In this exercise we examine 12 films with (100) faces that contain nitrogen. The table reports their band gap and mean nearest-neighbour distance, each calculated with LDA as implemented in CP2K.

```
crystal	crystal structure	film	band gap (eV)	mean nearest-neighbour distance (Å)
RbPC2N2(100)	–	9 Å, P at the surface	2.88	1.5511
In2SbN(100)	–	12 Å, N at the surface	0.00	2.4369
RbAsC2N2(100)	–	9 Å, As at the surface	2.44	1.5692
GaIn2N3(100)	Cmc2_1	10.4 Å	0.57	1.9923
Ti4CN(100)	I-4m2	8.3 Å	0.00	2.0177
Sc2AlN3(100)	C2/m	9.2 Å	0.62	2.0283
Ca2ZnN2(100)	I4/mmm	5.3 Å	0.00	1.9886
RbC2N3(100)	–	9 Å, N at the surface	4.34	1.4768
Ti5VN6(100)	C2/m	6.3 Å	0.00	2.0134
B3AsN2(100)	Imm2	7.1 Å	1.35	1.6069
ZrTiN(100)	Pmn2_1	7.9 Å	0.00	2.0347
AlGaInN3(100)	P2_1	9.8 Å	1.40	1.8919
```

On the whole, crystals with a larger mean nearest-neighbour distance have a smaller band gap. Consider, as a counterexample, Sc2AlN3(100) and Ca2ZnN2(100). The mean nearest-neighbour distance is 2.0283 Å for Sc2AlN3(100) and 1.9886 Å for Ca2ZnN2(100), whereas the band gap is 0.62 eV and 0.00 eV, so the band gap of Sc2AlN3(100) is larger despite its larger mean nearest-neighbour distance.